Table of crystals that contain hafnium with effective electron mass, formation energy and volume per atom

The following table holds effective electron mass, formation energy and volume per atom of 15 crystals that contain hafnium, as computed with PBEsol in the unnamed plane-wave code. Unlike the other columns, the mean atomic mass is read off the formula rather than computed.

| crystal | electron mass (mₑ) | mean atomic mass (u) | formation energy (eV/atom) | volume per atom (Å³) |
|---|---|---|---|---|
| HfSi2SnO8 (P3m1) | 1.08 | 40.1 | −2.398 | 22.1 |
| SrSc2HfO6 (R32) | 0.51 | 45.2 | −3.293 | 12.4 |
| HfTiO4 (Pmc2_1) | 1.59 | 48.4 | −3.201 | 18.3 |
| ZrHfSi2S8 (I-4m2) | 0.35 | 48.5 | −1.071 | 20.6 |
| ZrHf2SiO8 (Amm2) | 1.14 | 50.4 | −3.139 | 10.7 |
| Zr2HfN4 (I-42d) | 0.57 | 59.6 | −1.440 | 15.4 |
| Hf2Sb2O7 (Fd-3m) | 0.47 | 64.8 | −2.345 | 13.3 |
| HfO2 (P4_2/nmc) | 0.85 | 70.2 | −3.521 | 11.0 |
| LaHfNO2 (I2_12_12_1) | 0.64 | 72.7 | −2.894 | 13.7 |
| ZrHf5N8 (I-4) | 0.56 | 78.3 | −1.474 | 15.2 |
| BaHf2PbO6 (P4/mmm) | 0.65 | 79.8 | −2.981 | 14.2 |
| ZrHfSi2Se8 (I-4m2) | 0.21 | 79.8 | −0.746 | 24.2 |
| HfSnPb2O6 (P4/mmm) | 0.28 | 80.8 | −1.986 | 13.7 |
| HfCu2Se3 (C2/m) | 0.88 | 90.4 | −0.729 | 20.1 |
| Hf2NiPtGe2 (P-4m2) | 0.58 | 126.0 | −0.867 | 17.6 |

We see a general tendency for a higher formation energy to go with a larger volume per atom. Compare HfSnPb2O6 with HfTiO4: the formation energy of HfSnPb2O6 is higher (−1.986 eV/atom against −3.201 eV/atom), and still its volume per atom is smaller, at 13.7 Å³ against 18.3 Å³. The formation energy hardly separates HfTiO4 (−3.201 eV/atom) from ZrHf2SiO8 (−3.139 eV/atom). The volume per atom does, with 18.3 Å³ against 10.7 Å³.